## Results for point defects in crystals that contain selenium: substitution energy and distance to the site's neighbours

Calculations with MACE-MPA-0 in MACE were made for 13 point defects in crystals that contain selenium, and the substitution energy and distance to the site's neighbours obtained from them are listed below.

```
crystal      crystal structure                             defect  substitution energy (eV)  mean distance to neighbours (Å)
Zn5Se2S3                 I-4m2         Ga-doped, cell of 50 atoms                       0.6                            2.334
ZnCdSeS                   P3m1         Al-doped, cell of 32 atoms                      −0.6                            2.396
CuBiSeO                 P4/nmm         As-doped, cell of 32 atoms                       0.8                            2.414
Mn2ZnSe4              I4_1/amd         Cu-doped, cell of 28 atoms                       0.6                            2.425
GaInSeS                      –  Mg-doped, sheet, cell of 36 atoms                      −0.6                            2.521
NiAsSe                   P2_13         Te-doped, cell of 24 atoms                       0.4                            2.541
TaSe2                        –   V-doped, sheet, cell of 36 atoms                       0.1                            2.547
MgSe                  wurtzite         Si-doped, cell of 72 atoms                       4.6                            2.575
SrLi4Se2Br2             P4/mmm         Te-doped, cell of 36 atoms                       0.6                            2.661
Mg4TeSe3                 P-43m         Sb-doped, cell of 32 atoms                       2.5                            2.727
Ti5Se4                    I4/m         Sn-doped, cell of 27 atoms                       2.5                            2.853
InAgSe2                   R-3m         Cd-doped, cell of 28 atoms                       0.4                            2.869
SnPbSe2                   R-3m         Bi-doped, cell of 28 atoms                       0.5                            3.005
```

The values of the substitution energy were scattered without a clear pattern when set against the distance to the site's neighbours.

All defects were treated as neutral. Their energies were given for atoms exchanged with the pure elements.